## Comparing minimum direct gap, electron affinity and ionisation energy across films that contain silicon

For 9 films that contain silicon, we compute the minimum direct gap, electron affinity and ionisation energy with LAK, using VASP, and collect the results in the table below. We first relax all structures with r2SCAN and then carry out the calculations on them.

| crystal | crystal structure | film | minimum direct gap (eV) | electron affinity (eV) | ionisation energy (eV) |
|---|---|---|---|---|---|
| SnSiO4(010) | Cmmm | 9.7 Å | 2.19 | 5.138 | 7.27 |
| SiGeO4(010) | Pc | 21.2 Å | 3.50 | 4.872 | 8.35 |
| BeSiAs2(110) | I-42d | 7.5 Å | 1.38 | 4.636 | 5.54 |
| BSi2As(110) | I-42d | 3.6 Å | 0.77 | 4.459 | 4.90 |
| SiO2(0001) | P3_221 | 10.9 Å | 4.47 | 4.296 | 8.72 |
| Si3Sn(100) | C2/m | 9.9 Å, H-capped | 1.54 | 3.371 | 4.90 |
| SrGaSiH(11-20) | P3m1 | 8.3 Å | 0.99 | 3.303 | 4.08 |
| Si2Ge3Sn(010) | Imm2 | 6.1 Å, H-capped | 1.53 | 2.971 | 4.38 |
| MgSiN2(010) | Pna2_1 | 16.2 Å | 3.81 | 2.109 | 5.71 |

Crystals with a larger minimum direct gap tend to have a higher ionisation energy as well. Si3Sn(100) does not follow this trend. Its minimum direct gap is larger than that of BeSiAs2(110) (1.54 eV against 1.38 eV), but its ionisation energy is lower (4.90 eV against 5.54 eV).

Averaged over the 3 crystals that contain oxygen, the minimum direct gap is 3.39 eV. For the remaining crystals, the mean is 1.67 eV. The minimum direct gap ranges from 0.77 eV for BSi2As(110) up to 4.47 eV for SiO2(0001).